Elastic constant C13, elastic constant C33, lattice parameter c and Young's modulus of crystals of space group I4/m that contain nitrogen

The elastic constant C13, elastic constant C33, lattice parameter c and Young's modulus in the following table were computed in MACE with MACE-MPA-0, for 12 crystals of space group I4/m that contain nitrogen.

| crystal | C13 (GPa) | C33 (GPa) | c (Å) | Young's modulus (GPa) |
|---|---|---|---|---|
| Hf5CN4 | 167.7 | 564.87 | 4.54 | 413 |
| ZrHf4N5 | 160.6 | 503.38 | 4.55 | 332 |
| ScHf4N5 | 153.1 | 508.91 | 4.52 | 381 |
| Hf4CrN5 | 144.2 | 419.90 | 4.49 | 277 |
| Zr4HfN5 | 137.8 | 493.69 | 4.59 | 330 |
| Zr5CN4 | 123.4 | 502.96 | 4.62 | 373 |
| Sc4AlN5 | 122.8 | 380.07 | 4.46 | 366 |
| Ti5CN4 | 121.7 | 588.59 | 4.25 | 475 |
| ZrTi4N5 | 120.3 | 501.23 | 4.34 | 346 |
| Sc4GaN5 | 114.3 | 353.60 | 4.48 | 323 |
| Sc4InN5 | 101.3 | 349.11 | 4.55 | 333 |
| YSc4N5 | 88.3 | 352.90 | 4.62 | 346 |

Looking down the columns, the crystals with the higher elastic constant C13 usually also have the higher elastic constant C33. This does not hold for Hf4CrN5 and Ti5CN4. Although Hf4CrN5 has a higher elastic constant C13, 144.2 GPa against 121.7 GPa, its elastic constant C33 of 419.90 GPa is lower than the 588.59 GPa of Ti5CN4. Zr5CN4 and Sc4AlN5 are a useful pair here: almost the same elastic constant C13 (123.4 GPa versus 122.8 GPa), but a clearly different elastic constant C33 (502.96 GPa versus 380.07 GPa). On average, the elastic constant C13 is 152.7 GPa for the 5 crystals that contain hafnium and 113.2 GPa for the remaining ones.